**Outward shift of the neighbours, maximum shift of a host atom and defect formation energy of copper vacancies**

This entry covers 9 copper vacancies. Their outward shift of the neighbours, maximum shift of a host atom and defect formation energy come from SevenNet-l3i5 calculations run in SevenNet 0.13.0.

```
crystal     crystal structure                                                defect  mean outward shift of neighbours (Å)  max. shift of a host atom (Å)  defect formation energy (eV)
Mn2Cu2SbAs               P4mm                          Cu vacancy, cell of 23 atoms                                -0.068                           0.34                         0.027
Cu                        fcc                          Cu vacancy, cell of 26 atoms                                -0.023                           0.02                         1.019
AlNiCu2                 F-43m  Cu vacancy (next to 4 Al and 4 Cu), cell of 31 atoms                                -0.153                           0.16                         0.348
AlCu3                   Fm-3m  Cu vacancy (next to 4 Al and 4 Cu), cell of 31 atoms                                -0.126                           0.16                         0.344
Ba2ScCuO4              P4/mmm                          Cu vacancy, cell of 31 atoms                                 0.199                           0.20                         1.585
ZnBe4Cu                 F-43m                          Cu vacancy, cell of 47 atoms                                 0.008                           0.09                         0.700
SrCuSb               P6_3/mmc                          Cu vacancy, cell of 23 atoms                                -0.040                           0.05                         0.102
Ba2LuCu3O6             P4/mmm            Cu vacancy (4-fold site), cell of 47 atoms                                 0.084                           0.10                         0.638
CuAuSnBi                 P3m1                          Cu vacancy, cell of 35 atoms                                -0.057                           0.18                        -0.136
```

The largest outward shift of the neighbours belongs to the Cu vacancy in Ba2ScCuO4, and the smallest to the Cu vacancy in AlNiCu2. As a rule, the defect formation energy and the outward shift of the neighbours go up together here, though not in every case. The Cu vacancy in AlNiCu2 and the Cu vacancy in CuAuSnBi go against this: the Cu vacancy in AlNiCu2 has a defect formation energy of 0.348 eV and the Cu vacancy in CuAuSnBi one of -0.136 eV, but the outward shift of the neighbours is -0.153 Å for the Cu vacancy in AlNiCu2 and -0.057 Å for the Cu vacancy in CuAuSnBi, so that of the Cu vacancy in AlNiCu2 is smaller. The Cu vacancy in Cu and the Cu vacancy in Ba2LuCu3O6 are a further exception. The Cu vacancy in Cu has the higher defect formation energy (1.019 eV against 0.638 eV), yet its outward shift of the neighbours is smaller (-0.023 Å against 0.084 Å). The defects are neutral, and their energies are for atoms exchanged with the pure elements.